Elastic constant C13 and elastic constant C11 of crystals of three elements

Calculations with MACE-MPA-0, run in MACE 0.3.16, supply the elastic constant C13 and elastic constant C11 of the 15 crystals of three elements in the table. Unlike the other columns, the mean atomic mass needs no calculation, since the formula fixes it.

| crystal | structure | C13 (GPa) | mean atomic mass (u) | C11 (GPa) |
|---|---|---|---|---|
| Al2Ni7Sn2 | P-6m2 | 65.8 | 63.84 | 230 |
| VCoP2 | P6_3/mmc | 146.9 | 42.96 | 271 |
| Ga2CO | R-3m | 109.5 | 41.86 | 284 |
| FeCo3Si4 | R3 | 147.7 | 43.12 | 419 |
| Ni3Ag3Sb2 | P4mm | 78.5 | 92.90 | 137 |
| LuTiN2 | P4/mmm | 113.8 | 62.71 | 429 |
| Mg3Mn2Ni | P4/mmm | 55.4 | 40.25 | 95 |
| MnZn4Ni3 | P4/mmm | 122.5 | 61.57 | 206 |
| TiTaB2 | P4/mmm | 81.0 | 62.61 | 422 |
| GdAg3Si2 | P6/mmm | 60.1 | 89.50 | 118 |
| Ru4GeSn | P-6m2 | 138.7 | 99.27 | 266 |
| NaAgSe | I4/mmm | 8.8 | 69.94 | 21 |
| Ta2MnFe | P4/mmm | 169.6 | 118.17 | 386 |
| Rb2AgI3 | P-3m1 | 12.6 | 109.92 | 13 |
| Li6CS | P-6m2 | 10.3 | 10.71 | 71 |

Of all entries, Ta2MnFe shows the highest elastic constant C13 (169.6 GPa), while NaAgSe shows the lowest (8.8 GPa). The table shows a tendency for the elastic constant C11 to increase along with the elastic constant C13. VCoP2 and TiTaB2 run against this trend: VCoP2 has the higher elastic constant C13 (146.9 GPa against 81.0 GPa), yet its elastic constant C11 is lower, 271 GPa against 422 GPa. Of the crystals in the table, 4 contain silver. Their mean elastic constant C13 is 40.0 GPa, against 105.6 GPa for the remainder.